This entry collects mean nearest-neighbour distance and lattice parameter c of 13 crystals of space group Pnc2. We calculated everything with PET-OMat-S, using UPET.

| crystal | mean nearest-neighbour distance (Å) | c (Å) |
|---|---|---|
| TiVO4 | 1.8992 | 5.5089 |
| TaAlO4 | 1.9071 | 5.5252 |
| VSnO4 | 1.9429 | 5.6670 |
| TaVO4 | 1.9649 | 5.6712 |
| VWO4 | 1.9941 | 5.6974 |
| TiTaO4 | 1.9769 | 5.6989 |
| ZrTiO4 | 1.9246 | 5.7114 |
| HfTiO4 | 1.9259 | 5.7149 |
| ScTaO4 | 1.9675 | 5.7450 |
| TiSnO4 | 1.9303 | 5.7517 |
| ZrSnO4 | 2.0535 | 5.7841 |
| HfSnO4 | 2.0502 | 5.7846 |
| ZnWSe4 | 2.4956 | 7.4470 |

Roughly speaking, lattice parameter c follows mean nearest-neighbour distance: a larger mean nearest-neighbour distance mostly goes with a larger lattice parameter c. Not every pair follows it. For VWO4 the mean nearest-neighbour distance is 1.9941 Å and for TiSnO4 it is 1.9303 Å, but the lattice parameter c of VWO4 (5.6974 Å) is smaller than that of TiSnO4 (5.7517 Å). The mean nearest-neighbour distance of ZnWSe4 is largest in the table at 2.4956 Å, while that of TiVO4 is smallest at 1.8992 Å. Where only one element changes down a group, the mean nearest-neighbour distance goes up at some steps and down at others: TiSnO4 1.9303 Å, ZrSnO4 2.0535 Å, HfSnO4 2.0502 Å.